Electron affinity, band gap and mean nearest-neighbour distance for a set of films with (100) faces

Each of the 11 films with (100) faces below was calculated with PBE in the unnamed plane-wave code, and the table gives the resulting electron affinity, band gap and mean nearest-neighbour distance.

```
crystal,crystal structure,film,electron affinity (eV),band gap (eV),mean nearest-neighbour distance (Å)
Sn4PbTe4Se(100),I4mm,6.8 Å,4.14,0.251,2.872
In2SbAs(100),P-4m2,6.8 Å,4.33,0.311,2.757
Cd5Se4S(100),Imm2,6.5 Å,4.19,1.510,2.588
SrClF(100),P4/nmm,4.2 Å,2.11,5.636,2.583
Sr2ZrSnO6(100),P4/mbm,8.7 Å,3.70,2.223,2.128
SrZrTiPbO6(100),I-4,11.4 Å,3.28,2.573,2.062
ZrO2(100),P4_2/nmc,21.7 Å,2.32,3.574,2.055
HfO2(100),Pca2_1,7.9 Å,2.95,4.090,2.007
MgZn3Cd2O6(100),C2,15.2 Å,4.86,0.861,2.002
AlGaO3(100),C2/m,11.9 Å,4.01,3.086,1.822
Al2O3(100),C2/m,11.6 Å,2.61,4.320,1.800
```

No crystal here has a band gap above that of SrClF(100), which is 5.636 eV, and none has one below that of Sn4PbTe4Se(100), which is 0.251 eV. The band gap and the electron affinity tend to run against each other. A larger band gap usually comes with a smaller electron affinity. Compare MgZn3Cd2O6(100) and Sn4PbTe4Se(100): the band gap is 0.861 eV for MgZn3Cd2O6(100) and 0.251 eV for Sn4PbTe4Se(100), while the electron affinity is 4.86 eV and 4.14 eV. So here the larger band gap goes with the larger electron affinity.